I calculated the band gap and mean nearest-neighbour distance of 14 crystals that contain oxygen with PBE. The program used was CP2K. The results are collected in the table. Unlike the other values, the mean atomic mass is not a result of the calculations. It is taken from the formula. The calculations say nothing about whether a crystal can be made. Some of the crystals in this list are only on paper.

```
crystal            mean atomic mass (u)  band gap (eV)  mean nearest-neighbour distance (Å)
GeSn5O6 (Cm)                       63.5           0.67                                2.208
TiNbO4 (Cm)                        34.1           0.00                                1.918
TaAlO4 (Cmc2_1)                    45.3           3.59                                1.844
La2ScAlO6 (R-3)                    44.6           4.53                                2.050
Cs2Al2SO3 (R-3m)                   50.0           3.44                                2.259
MgZnO2 (P-6m2)                     30.4           1.19                                2.030
BaSrSnPbO6 (I-4)                   64.7           0.45                                2.236
Nb3WO8 (P2/m)                      49.2           0.00                                2.002
HfTiO4 (P2_1/c)                    48.4           2.08                                1.985
AlGaIn2O4 (P-3m1)                  48.8           0.00                                2.068
Si3GeO8 (Pmmm)                     23.7           3.40                                1.799
ZrHf2TiO8 (Pmmm)                   52.0           2.14                                2.046
AlInO2 (R-3m)                      43.4           0.00                                2.172
ZrHf2WO8 (P-4m2)                   63.3           0.00                                2.072
```

The table spans values of the mean nearest-neighbour distance from 1.799 Å to 2.259 Å. The top value is found for Cs2Al2SO3. The bottom value is found for Si3GeO8. The columns for mean atomic mass and mean nearest-neighbour distance show a trend. The mean nearest-neighbour distance mostly increases as the mean atomic mass increases. Comparing Nb3WO8 and AlInO2 shows an exception. The mean atomic mass is higher for Nb3WO8 (49.2 u) than for AlInO2 (43.4 u). The mean nearest-neighbour distance, however, is smaller for Nb3WO8 (2.002 Å) than for AlInO2 (2.172 Å).